This section reports the degree of spin polarisation near the Fermi level, maximum atomic spin moment and density of states near the Fermi level of 6 crystals of space group P6_3/mmc. The values were calculated with FLEUR, using PW91. The crystal structures used here had previously been relaxed with PBEsol.

| crystal | degree of spin polarisation (%) | max. spin moment of an atom (μB) | DOS within 0.2 eV of the Fermi level (states/eV per atom) |
|---|---|---|---|
| GaFe3 | 9 | 2.2 | 0.719 |
| MnFeGe | 24 | 2.3 | 0.762 |
| Fe3Ge | 25 | 2.1 | 0.657 |
| InCoCu | 35 | 1.2 | 0.609 |
| FeNiGe | 53 | 2.1 | 1.041 |
| CoCuPt | 74 | 1.9 | 1.238 |

Of the crystals listed, MnFeGe has the largest maximum atomic spin moment, 2.3 μB, and InCoCu has the smallest maximum atomic spin moment, 1.2 μB. An inverse relation between degree of spin polarisation near the Fermi level and maximum atomic spin moment is observed: a higher degree of spin polarisation near the Fermi level mostly goes with a smaller maximum atomic spin moment. This does not hold for MnFeGe compared with GaFe3. With a higher degree of spin polarisation near the Fermi level, 24 % versus 9 %, MnFeGe nonetheless has a larger maximum atomic spin moment, 2.3 μB versus 2.2 μB. Averaged over the 3 crystals that contain germanium, the maximum atomic spin moment is 2.2 μB. For the remaining crystals the mean is 1.8 μB.